# Calculated mean nearest-neighbour distance and surface energy for films with (110) faces

This table lists the mean nearest-neighbour distance and surface energy of 10 films with (110) faces, calculated with SevenNet-0 in SevenNet.

```
crystal         crystal structure   film  mean nearest-neighbour distance (Å)  surface energy (J/m²)
Sb4Te3Se3(110)               C2/m  7.0 Å                               2.7336                   0.09
CoSi2(110)               fluorite  3.8 Å                               2.2774                   1.21
TiVGe4(110)                  F222  8.6 Å                               2.5531                   1.00
FeCo(110)               CsCl type  6.0 Å                               2.4210                   2.10
Si2GeC(110)                 I-42d  3.5 Å                               1.9613                   0.74
VCrO4(110)                 I4_1md  9.1 Å                               1.8246                   0.59
ZnSiP2(110)                 I-42d  5.7 Å                               2.2395                   0.65
ZrHf2CN2(110)                I4mm  4.5 Å                               2.1695                   1.29
CoNi(110)                  P4/mmm  5.1 Å                               2.4587                   2.15
BaTe(110)               rock salt  9.8 Å                               3.3906                   0.37
```

Within the present data, the surface energy gives little indication of the mean nearest-neighbour distance. BaTe(110) shows the largest mean nearest-neighbour distance in the set, 3.3906 Å, while VCrO4(110) shows the smallest, 1.8246 Å.